For this sheet I ran CHGNet 0.3.0 calculations in the chgnet package on 13 titanium-doped crystals. The table gives the resulting change in volume per atom and distance to the site's neighbours.

| crystal | crystal structure | defect | change in volume (%) | mean distance to neighbours (Å) |
|---|---|---|---|---|
| SnO2 | P4_2/mnm | Ti-doped, cell of 24 atoms | -1.717 | 2.003 |
| ScAl2InO6 | R3 | Ti-doped, cell of 40 atoms | 1.212 | 2.006 |
| ZrAlB4 | Pmmm | Ti-doped, +1% biaxial strain in the (001) plane, cell of 24 atoms | -1.488 | 2.435 |
| VMnCuO4 | Cmcm | Ti-doped, cell of 28 atoms | -0.126 | 1.844 |
| HfO2 | P2_1/c | Ti-doped, cell of 24 atoms | -1.296 | 2.122 |
| ZrHfO4 | I4_1/a | Ti-doped, cell of 24 atoms | -0.074 | 1.890 |
| V2Mn | CdI2 type | Ti-doped, cell of 27 atoms | 2.046 | 2.750 |
| CaSi2 | R-3m | Ti-doped, cell of 24 atoms | -3.590 | 2.790 |
| Nb2InC | P6_3/mmc | Ti-doped, cell of 32 atoms | -0.245 | 2.108 |
| YAl2InN4 | P3m1 | Ti-doped, +3% biaxial strain in the (0001) plane, cell of 32 atoms | -0.324 | 2.037 |
| AlFeBi2O6 | R3 | Ti-doped, cell of 40 atoms | -1.566 | 2.054 |
| Zr3MoN4 | P-6m2 | Ti-doped, cell of 32 atoms | -1.382 | 2.237 |
| ZrSn3O8 | Immm | Ti-doped, cell of 24 atoms | -1.911 | 2.016 |

In this table I find no clear relation between the distance to the site's neighbours and the change in volume per atom. The change in volume per atom ranges from -3.590 % for Ti-doped CaSi2 up to 2.046 % for Ti-doped V2Mn. Of the crystals in the table, 3 contain indium. Their mean change in volume per atom is 0.214 %, against -1.110 % for the remaining ones.